The table below lists maximum shift of a host atom and gap between filled and empty levels for 9 magnesium interstitials in crystals that contain oxygen, calculated with PBE in VASP.

| crystal | crystal structure | defect | max. shift of a host atom (Å) | gap between filled and empty levels (eV) |
|---|---|---|---|---|
| Mg2Zn3O5 | R3m | Mg interstitial, cell of 31 atoms | 0.82 | 0.52 |
| Na2MgSiO4 | Pc | Mg interstitial, cell of 33 atoms | 1.60 | 0.72 |
| LiMgVO4 | Cmcm | Mg interstitial, cell of 29 atoms | 1.73 | 0.05 |
| MgO | Pm-3n | Mg interstitial, cell of 25 atoms | 0.01 | 1.61 |
| Mg2Zn3CdO6 | P3m1 | Mg interstitial, cell of 37 atoms | 2.39 | 0.38 |
| MgCdSn2O6 | R3 | Mg interstitial, cell of 41 atoms | 0.43 | 0.00 |
| MgZnO2 | P3m1 | Mg interstitial, cell of 33 atoms | 1.74 | 0.67 |
| MgZn2O3 | P3m1 | Mg interstitial, +0.75% biaxial strain in the (0001) plane, cell of 25 atoms | 2.35 | 0.00 |
| ScAlMgO4 | R3m | Mg interstitial, +0.5% biaxial strain in the (0001) plane, cell of 29 atoms | 0.44 | 0.24 |

No clear link between gap between filled and empty levels and maximum shift of a host atom appears in these data.